# Calculated Young's modulus and elastic constant C33 of crystals of two elements

Below are 10 crystals of two elements with their Young's modulus and elastic constant C33. All values were calculated with PET-OMAD-S using UPET.

```json
[
  {"crystal": "SiC", "structure": "R-3m", "Young's modulus (GPa)": 366.2, "C33 (GPa)": 518.49},
  {"crystal": "WMo2", "structure": "I4/mmm", "Young's modulus (GPa)": 274.3, "C33 (GPa)": 436.52},
  {"crystal": "IrO2", "structure": "rutile", "Young's modulus (GPa)": 269.3, "C33 (GPa)": 624.12},
  {"crystal": "TiO2", "structure": "rutile", "Young's modulus (GPa)": 229.4, "C33 (GPa)": 472.84},
  {"crystal": "TaCu", "structure": "R-3m", "Young's modulus (GPa)": 103.2, "C33 (GPa)": 298.22},
  {"crystal": "Ta2Nb", "structure": "CdI2 type", "Young's modulus (GPa)": 86.0, "C33 (GPa)": 200.87},
  {"crystal": "ZrH2", "structure": "I4/mmm", "Young's modulus (GPa)": 64.3, "C33 (GPa)": 135.31},
  {"crystal": "Cu3Se2", "structure": "P4mm", "Young's modulus (GPa)": 63.2, "C33 (GPa)": 122.31},
  {"crystal": "SrSi2", "structure": "P6/mmm", "Young's modulus (GPa)": 43.3, "C33 (GPa)": 89.23},
  {"crystal": "KC", "structure": "I4_1/acd", "Young's modulus (GPa)": 21.1, "C33 (GPa)": 35.84}
]
```

There is a general tendency here: the Young's modulus is mostly higher where the elastic constant C33 is higher. IrO2 and SiC go against the trend. With 624.12 GPa against 518.49 GPa, IrO2 has the higher elastic constant C33, yet its Young's modulus of 269.3 GPa is lower than the 366.2 GPa of SiC.